For 11 crystals of four elements, the densities of states near the Fermi level were calculated with r2SCAN+SOC, using the unnamed code. The table collects the results. All calculations start from structures that had been relaxed with PBEsol. The mean atomic mass in the table follows from the formula alone and needs no calculation.

| crystal | structure | DOS within 0.2 eV of the Fermi level (states/eV per atom) | mean atomic mass (u) |
|---|---|---|---|
| AlBiSbAs | R3m | 0.46 | 108 |
| Ga2InSb2As | P3m1 | 0.04 | 95 |
| NbW2SiGe5 | Cm | 0.29 | 95 |
| Ga2InSb2N | P3m1 | 0.24 | 85 |
| Li4Ag2PbBi | R3m | 0.18 | 82 |
| V2SbTeS | P2_1/m | 0.55 | 77 |
| Li4InAg2Bi | R3m | 0.24 | 71 |
| CoNi3Si2Ge2 | Pm | 0.26 | 55 |
| HfTi2NbN4 | C2/m | 0.37 | 53 |
| LiCuAsCl | Pmmn | 0.21 | 45 |
| Ti3VSi3Ge | Pm | 0.56 | 44 |

The density of states near the Fermi level ranges from 0.04 states/eV per atom for Ga2InSb2As to 0.56 states/eV per atom for Ti3VSi3Ge. Sorting by density of states near the Fermi level leaves the mean atomic mass without a recognisable pattern. A mean density of states near the Fermi level of 0.17 states/eV per atom holds for the 3 crystals that contain indium, against 0.36 states/eV per atom for the rest.